# C-axis Drude plasma energy and density of crystals of space group I4/mmm

For each of 9 crystals of space group I4/mmm, the following table gives the c-axis Drude plasma energy and density as calculated with PBE in GPAW.

| crystal | c-axis Drude plasma energy (eV) | density (g/cm³) |
|---|---|---|
| SrAl4 | 2.4 | 2.9 |
| MoSi2 | 2.6 | 6.2 |
| CaGa4 | 3.1 | 5.1 |
| HfAl3 | 4.6 | 6.2 |
| TiTaAl2 | 5.0 | 7.1 |
| Sc2BC2 | 5.2 | 3.5 |
| W2Mo | 7.5 | 16.0 |
| TaAs2 | 7.9 | 10.8 |
| WMo2 | 7.9 | 13.1 |

Crystals with a higher c-axis Drude plasma energy tend to have a higher density as well. Compared with MoSi2, Sc2BC2 has a higher c-axis Drude plasma energy (5.2 eV vs. 2.6 eV) and still a lower density (3.5 g/cm³ vs. 6.2 g/cm³), contrary to the trend.